**Calculated distance to the site's neighbours, maximum gap near the Fermi level and change in volume per atom for point defects in crystals that contain copper**

The table lists the distance to the site's neighbours, maximum gap near the Fermi level and change in volume per atom of 17 point defects in crystals that contain copper, calculated with r2SCAN in the unnamed plane-wave code.

<table>
<tr><th>crystal</th><th>crystal structure</th><th>defect</th><th>mean distance to neighbours (Å)</th><th>max. gap near the Fermi level (eV)</th><th>change in volume (%)</th></tr>
<tr><td>ZnCuAgSnTe4</td><td>I-4</td><td>Ti-doped, cell of 32 atoms</td><td>2.647</td><td>0.256</td><td>-1.47</td></tr>
<tr><td>Cu2ZnSnSe4</td><td>I-42m</td><td>Pb-doped, cell of 40 atoms</td><td>2.712</td><td>0.268</td><td>0.72</td></tr>
<tr><td>Cu2ZnSnS4</td><td>I-42m</td><td>Ru-doped, cell of 40 atoms</td><td>2.257</td><td>0.275</td><td>0.09</td></tr>
<tr><td>InCuTe2</td><td>I-42d</td><td>5% Bi</td><td>2.736</td><td>0.290</td><td>0.20</td></tr>
<tr><td>MgCu2GeTe4</td><td>I-42m</td><td>25% As</td><td>2.430</td><td>0.340</td><td>-6.19</td></tr>
<tr><td>Ga2CuAgTe2Se2</td><td>C2</td><td>Sb-doped, cell of 40 atoms</td><td>2.600</td><td>0.438</td><td>-0.09</td></tr>
<tr><td>GaInCuAgTe4</td><td>I-4</td><td>12.5% Hg</td><td>2.806</td><td>0.490</td><td>0.50</td></tr>
<tr><td>CuPb2TeO6</td><td>I4/m</td><td>F-doped, cell of 50 atoms</td><td>2.215</td><td>0.613</td><td>3.40</td></tr>
<tr><td>CuInS2</td><td>I-42d</td><td>12.5% Li</td><td>2.410</td><td>0.664</td><td>-1.48</td></tr>
<tr><td>InCuO2</td><td>R-3m</td><td>12.5% S</td><td>2.129</td><td>0.723</td><td>3.71</td></tr>
<tr><td>Zn2CuAs2O8</td><td>P-1</td><td>6.25% N</td><td>1.793</td><td>1.135</td><td>0.49</td></tr>
<tr><td>SrCu2S2</td><td>I4/mmm</td><td>P-doped, cell of 25 atoms</td><td>2.299</td><td>1.192</td><td>0.64</td></tr>
<tr><td>AlGaCu2S4</td><td>I-42m</td><td>6.25% Zn</td><td>2.329</td><td>1.200</td><td>1.00</td></tr>
<tr><td>AlCuO2</td><td>P6_3/mmc</td><td>Pd-doped, cell of 32 atoms</td><td>1.995</td><td>1.217</td><td>0.67</td></tr>
<tr><td>Cu2SiS3</td><td>Cc</td><td>B-doped, cell of 36 atoms</td><td>1.972</td><td>1.767</td><td>-2.13</td></tr>
<tr><td>CuBS2</td><td>I-42d</td><td>Se-doped, cell of 32 atoms</td><td>2.068</td><td>1.914</td><td>1.18</td></tr>
<tr><td>CuCSN</td><td>R3m</td><td>B-doped, cell of 52 atoms</td><td>1.261</td><td>2.330</td><td>-0.23</td></tr>
</table>

Crystals with a larger maximum gap near the Fermi level tend to have a smaller distance to the site's neighbours, though not without exception. The tendency does not hold for GaInCuAgTe4 with 12.5% Hg and Ru-doped Cu2ZnSnS4. Although GaInCuAgTe4 with 12.5% Hg has a larger maximum gap near the Fermi level (0.490 eV against 0.275 eV), its distance to the site's neighbours is larger (2.806 Å against 2.257 Å). Likewise, AlGaCu2S4 with 6.25% Zn has a larger maximum gap near the Fermi level than F-doped CuPb2TeO6 (1.200 eV and 0.613 eV), while its distance to the site's neighbours of 2.329 Å is larger than the 2.215 Å found for F-doped CuPb2TeO6. Of the crystals in the table, GaInCuAgTe4 with 12.5% Hg has the largest distance to the site's neighbours, at 2.806 Å, and B-doped CuCSN has the smallest distance to the site's neighbours, at 1.261 Å.